**Table of band gaps for crystals that contain scandium**

This table holds calculated values, not measured ones: the band gaps of 9 crystals that contain scandium, obtained with G0W0@PBE in VASP. Before these calculations, I relaxed the crystal structures with rev-vdW-DF2. Unlike the other columns, the mean atomic mass follows from the formula alone.

```
crystal	band gap (eV)	mean atomic mass (u)
ScInAsCl (R3m)	2.169	67.54
ScGe2BiS5 (P3m1)	1.186	62.17
Sc2Ge2Se5 (P-3m1)	1.087	70.00
ScGe2SbS5 (P3m1)	0.994	52.48
ScGe2SbTe5 (P3m1)	0.564	105.55
Sc2Ge2O5 (P-3m1)	1.431	35.02
ScBN2 (P3m1)	3.190	20.95
Sc2Ge2S5 (P-3m1)	1.256	43.94
ScGe2SbSe5 (P3m1)	0.892	78.54
```

As a tendency, the mean atomic mass falls as the band gap rises in this table. The tendency does not hold for ScInAsCl and ScGe2SbS5. The band gap of ScInAsCl is 2.169 eV and that of ScGe2SbS5 is 0.994 eV, but the mean atomic mass of ScInAsCl, 67.54 u, is higher than the 52.48 u of ScGe2SbS5.

Averaged over the 3 crystals that contain antimony, the band gap is 0.817 eV, compared with 1.720 eV for the remaining crystals. The largest band gap in the table belongs to ScBN2, at 3.190 eV, and the smallest to ScGe2SbTe5, at 0.564 eV. For Sc2Ge2O5 1.431 eV, Sc2Ge2S5 1.256 eV, Sc2Ge2Se5 1.087 eV, where one element is replaced by the next heavier member of its group, the band gap goes down every time.